Listed below are mean nearest-neighbour distance and electron affinity of 15 films with (100) faces. All values were calculated with PBEsol using Quantum ESPRESSO 7.5.

```
crystal         crystal structure                   film  mean nearest-neighbour distance (Å)  electron affinity (eV)
AlGaInN3(100)                C2/m                 15.0 Å                               2.0393                    6.46
ScBS3(100)                  I-4m2                  6.8 Å                               2.0643                    5.95
BaPbO3(100)                I4/mcm                 12.0 Å                               2.2288                    5.81
Pb4TeSeS2(100)               C2/m                  7.0 Å                               2.7725                    4.88
Ga2O3(100)                   C2/m                 11.9 Å                               1.8688                    4.86
MgTa2O6(100)             P4_2/mnm                  9.5 Å                               1.9126                    4.80
PtGeSe(100)                Pca2_1                  9.0 Å                               2.4100                    4.74
NbGaO4(100)                  C2/m                 17.9 Å                               1.8899                    4.37
Hg5SeS4(100)                I-4m2                  4.2 Å                               2.4740                    4.32
Al6AsP4N(100)                   –  8 Å, N at the surface                               2.1909                    4.04
Sc3Al2N5(100)                C2/m                 17.6 Å                               2.0481                    3.22
Cs2S3(100)                 Cmc2_1                 15.1 Å                               2.5980                    2.87
YScO3(100)                   C2/m                 11.6 Å                               2.1128                    2.28
ScGaN2(100)                Pmn2_1                 10.0 Å                               1.9415                    2.10
CaLaAlO4(100)                I4mm                  7.4 Å                               2.0407                    1.49
```

The largest mean nearest-neighbour distance is that of Pb4TeSeS2(100), at 2.7725 Å, and the smallest is that of Ga2O3(100), at 1.8688 Å. Knowing the mean nearest-neighbour distance of a crystal here says little about its electron affinity. For ScBS3(100) and Sc3Al2N5(100) the mean nearest-neighbour distances are nearly equal, 2.0643 Å and 2.0481 Å, while the electron affinities differ clearly, 5.95 eV and 3.22 eV.